Using the unnamed code with r2SCAN, the densities of states near the Fermi level were calculated for 12 crystals of four elements, and the table below presents them side by side. It should be kept in mind that the geometries come from a prior relaxation with PBE. The mean atomic mass requires no calculation of the crystal at all, since it follows from the formula.

```
crystal      structure  mean atomic mass (u)  DOS within 0.2 eV of the Fermi level (states/eV per atom)
TiSi3SnC3         P3m1                  35.9                                                       0.27
Sr2TiNbO6       P4/mmm                  41.2                                                       0.20
Si3GeSn2C4        P3m1                  44.2                                                       0.10
Cu2GeSnO4        P-3m1                  47.8                                                       0.33
TiVSi2Ge2         F222                  50.0                                                       0.34
TaNbMoSi6           P2                  59.8                                                       0.29
Li2MgZnAg4        R-3m                  66.9                                                       0.29
CaLaCu4Ge4        C2/m                  72.4                                                       0.32
HfTaNb2N4         P3m1                  75.2                                                       0.20
NbCrW2P2          P4mm                  95.8                                                       0.47
Hf2Pt3Ir3B2       P4mm                 154.1                                                       0.36
GaHg2PtPb2        R-3m                 180.1                                                       0.36
```

The two ends of the table in density of states near the Fermi level are NbCrW2P2, with 0.47 states/eV per atom, and Si3GeSn2C4, with 0.10 states/eV per atom, the former having the highest density of states near the Fermi level and the latter the lowest density of states near the Fermi level. On the whole, the density of states near the Fermi level and the mean atomic mass rise together: where the density of states near the Fermi level is higher, the mean atomic mass is mostly higher too, with some exceptions. Cu2GeSnO4 and HfTaNb2N4 run against this tendency. Cu2GeSnO4 has the higher density of states near the Fermi level (0.33 states/eV per atom against 0.20 states/eV per atom), while its mean atomic mass of 47.8 u is lower than the 75.2 u of HfTaNb2N4.

Calculations like these leave open whether every crystal listed here can be made. Some of them exist only on paper.